### Crystals that contain tin: calculated volume per atom, transverse speed of sound and bulk modulus

This table collects calculated volume per atom, transverse speed of sound and bulk modulus for 12 crystals that contain tin, obtained with SevenNet-l3i5 in SevenNet.

| crystal | structure | volume per atom (Å³) | transverse speed of sound (km/s) | bulk modulus (GPa) |
|---|---|---|---|---|
| TiSiSn2O8 | Immm | 10.931 | 4.22 | 198 |
| MgSnO3 | R32 | 11.714 | 3.63 | 144 |
| ZnSnN2 | P2_1/c | 14.608 | 2.84 | 122 |
| Ni3Sn2Sb | P6/mmm | 17.906 | 1.89 | 108 |
| Si2Ge3Sn | Imm2 | 24.011 | 2.55 | 68 |
| Si3Sn2C | P321 | 20.905 | 2.15 | 64 |
| Sn3PbSeS3 | Imma | 26.166 | 1.96 | 53 |
| ZnSnAs2 | P-4m2 | 26.443 | 1.91 | 51 |
| ZnSnAs2 | I-42d | 26.394 | 1.85 | 50 |
| NiCuSn8 | C222 | 24.020 | 1.05 | 50 |
| Li4SnS3O | Cmc2_1 | 17.732 | 2.59 | 38 |
| HfSi2SnO8 | P2_1 | 20.543 | 2.32 | 15 |

The transverse speed of sound generally runs against the volume per atom: a larger volume per atom mostly comes with a lower transverse speed of sound. Against this tendency, Si2Ge3Sn combines a larger volume per atom than Ni3Sn2Sb (24.011 Å³ against 17.906 Å³) with a transverse speed of sound that is higher (2.55 km/s against 1.89 km/s). Of all entries, TiSiSn2O8 has the highest transverse speed of sound, 4.22 km/s, and NiCuSn8 the lowest, 1.05 km/s. Calculations like these do not tell whether every listed crystal can be made. Some have never been made and exist only on paper.